Crystals of space group Cm that contain phosphorus: band gap, lattice parameter b, density and volume per atom

Calculations with TPSS in VASP 6.6.1 were carried out for 10 crystals of space group Cm that contain phosphorus, and the resulting band gap, lattice parameter b, density and volume per atom are tabulated below.

| crystal | band gap (eV) | b (Å) | density (g/cm³) | volume per atom (Å³) |
|---|---|---|---|---|
| Al5As4P | 1.52 | 4.01 | 3.406 | 22.70 |
| In3AsPN | 0.00 | 4.00 | 5.505 | 23.34 |
| AlIn5As4P2 | 0.22 | 4.24 | 4.919 | 27.08 |
| Ta2Nb4AsP5 | 0.00 | 3.35 | 8.278 | 16.10 |
| AlIn2As2P | 0.69 | 4.19 | 4.652 | 26.02 |
| Ga5As4P | 0.69 | 4.01 | 4.964 | 22.72 |
| Al2In4As3P3 | 0.69 | 4.17 | 4.486 | 25.63 |
| GaIn5As4P2 | 0.00 | 4.25 | 5.113 | 27.21 |
| AlGaIn4As3P3 | 0.35 | 4.17 | 4.706 | 25.69 |
| In5As4P | 0.00 | 4.33 | 5.242 | 28.66 |

A tendency is seen for the lattice parameter b to be larger in crystals whose volume per atom is larger. This does not hold for In3AsPN and Al5As4P. The volume per atom of In3AsPN is larger, 23.34 Å³ against 22.70 Å³, while its lattice parameter b is smaller, 4.00 Å against 4.01 Å. Averaged over the 7 crystals that contain indium, the volume per atom is 26.23 Å³. Over the other crystals it is 20.51 Å³. Among the crystals listed, the volume per atom is largest for In5As4P at 28.66 Å³ and smallest for Ta2Nb4AsP5 at 16.10 Å³.